### Transverse speed of sound and elastic constant C12 of crystals of space group P4/mmm that contain selenium

The table lists the transverse speed of sound and elastic constant C12 of 10 crystals of space group P4/mmm that contain selenium, which we calculate with PBEsol in the unnamed plane-wave code.

```
crystal       transverse speed of sound (km/s)  C12 (GPa)
CaPd5Se                                   2.18        119
CdGeSe2                                   2.33         64
MgPbSeS                                   2.41         56
HgPbSeS                                   1.62         53
Sn2Pb2TeSe2S                              1.96         61
CdPtTeSe                                  1.83        115
BaYSe2F                                   2.55         30
CdPbSe2                                   1.86         59
CdPbSeS                                   1.98         60
ZnPbSeS                                   2.05         56
```

Across the table, the elastic constant C12 does not follow the transverse speed of sound in any clear way.